### Computed Young's modulus and net spin moment per atom for crystals of space group Fm-3m

Here are the Young's modulus and net spin moment per atom I calculated for 10 crystals of space group Fm-3m, using PBEsol as implemented in VASP.

\begin{tabular}{lrr}
\hline
crystal & Young's modulus (GPa) & net moment per atom (μB) \\
\hline
Ba2TiMnO6 & 287.29 & 0.300 \\
Ca2TiMnO6 & 281.38 & 0.300 \\
SrCaMn2O6 & 277.49 & 0.600 \\
NaCeTi2O6 & 268.36 & 0.100 \\
Ba2NiWO6 & 192.31 & 0.200 \\
Ba2FeWO6 & 191.81 & 0.400 \\
Fe3Pd & 166.37 & 2.155 \\
La2MnGa6 & 120.44 & 0.261 \\
Ba2MnTeO6 & 104.47 & 0.499 \\
Cs2VPbI6 & 26.07 & 0.300 \\
\hline
\end{tabular}

The largest net spin moment per atom belongs to Fe3Pd and the smallest net spin moment per atom belongs to NaCeTi2O6, with values of 2.155 μB and 0.100 μB. As far as this table goes, the Young's modulus shows no clear dependence on the net spin moment per atom. Averaged over the 7 crystals that contain oxygen, the net spin moment per atom is 0.343 μB, compared with 0.905 μB for the rest.

These calculations do not settle whether each of these crystals can be made, and some of them exist only on paper.